Calculations with PBEsol+D3 in SIESTA 5.4.2 supplied the minimum direct gaps shown below for 12 crystals of three elements. The crystal structures had previously been relaxed with r2SCAN. The mean atomic mass is not a calculated result but follows directly from the formula.

```
crystal    structure  mean atomic mass (u)  minimum direct gap (eV)
AlAgTe2        I-42d                  97.5                     1.22
Al2In3Sb5      I-4m2                 100.7                     0.24
Sr3Si2Sb4       C2/c                  89.6                     0.57
Al2In3N5       I-4m2                  46.8                     0.61
Al2In3P5       I-4m2                  55.3                     1.24
Al2PN          P-4m2                  24.7                     1.62
Sr3Si2As4       C2/c                  68.7                     0.97
SrSnO3        P6_3mc                  50.9                     2.31
GaAgTe2        I-42d                 108.2                     0.33
AlIn3N4           Pc                  53.4                     0.52
SrGeO3        P6_3mc                  41.6                     3.28
Ga2AsP        Pmn2_1                  61.3                     1.08
```

Of the crystals listed, SrGeO3 has the largest minimum direct gap, at 3.28 eV, and Al2In3Sb5 the smallest, at 0.24 eV. As a rule, though not without exceptions, the crystals whose mean atomic mass is higher have the smaller minimum direct gap. One exception is AlAgTe2: its mean atomic mass of 97.5 u is higher than the 53.4 u of AlIn3N4, but its minimum direct gap, 1.22 eV, is larger than that of AlIn3N4, 0.52 eV.